### Densities of states near the Fermi level of crystals of two elements

For 17 crystals of two elements, the densities of states near the Fermi level were computed at the RPBE level with GPAW 26.7.0. The table gives the results. Before these calculations, all structures were relaxed with a different method, PBEsol. The mean atomic mass listed here is derived from the formula rather than calculated.

| crystal | structure | mean atomic mass (u) | DOS within 0.2 eV of the Fermi level (states/eV per atom) |
|---|---|---|---|
| Cu3Te2 | P4mm | 89 | 0.39 |
| NbS2 | I4_1/amd | 52 | 0.37 |
| In4Mo | Immm | 111 | 0.50 |
| Pd2Ge | P-62m | 95 | 0.22 |
| InAg2 | P6_3/mmc | 110 | 0.22 |
| Ag2F | CdI2 type | 78 | 0.12 |
| AlNi | CsCl type | 43 | 0.42 |
| Ge3Pb | P6_3mc | 106 | 0.16 |
| BeAu | P2_13 | 103 | 0.22 |
| NiGe | P2_13 | 66 | 0.38 |
| VSi2 | P6_222 | 36 | 0.58 |
| CoCu | Pmmn | 61 | 0.87 |
| Li3Ag | P6_3/mmc | 32 | 0.36 |
| RuSi | CsCl type | 65 | 0.12 |
| PdPb2 | I4/mcm | 174 | 0.49 |
| NbNi3 | Pmmn | 67 | 0.65 |
| AlCu3 | Pmm2 | 54 | 0.28 |

In these data, the density of states near the Fermi level does not follow the mean atomic mass in any clear way.